Calculations with RPBE+D3, carried out in GPAW 26.7.0, provide the formation energy and band gap of the 11 crystals that contain selenium listed in the table below. The column for the mean atomic mass is derived from the formula of each crystal rather than from the calculations.

```
crystal       structure  mean atomic mass (u)  formation energy (eV/atom)  band gap (eV)
AlGaSe3              Cc                 66.72                      −0.753            1.5
Al2GaInSe6           P1                 71.23                      −0.740            1.4
AlInSe3              Cc                 75.74                      −0.730            1.2
GaSe           P6_3/mmc                 74.35                      −0.624            0.8
GaSe             P6_3mc                 74.35                      −0.624            0.8
GaSe                R3m                 74.35                      −0.625            0.8
InSe                R3m                 96.90                      −0.566            0.3
GaTlTeSe            R3m                120.17                      −0.288            0.2
InSe        zinc blende                 96.90                      −0.306            0.0
GaSe        zinc blende                 74.35                      −0.247            0.0
GaSe          rock salt                 74.35                      −0.438            0.0
```

The mean band gap is 1.4 eV for the 3 crystals that contain aluminium and 0.4 eV for those that do not. In most cases, a larger band gap is accompanied by a lower formation energy. GaTlTeSe departs from this tendency: its band gap is larger than that of GaSe (rock salt) (0.2 eV against 0.0 eV), yet its formation energy is higher (−0.288 eV/atom against −0.438 eV/atom).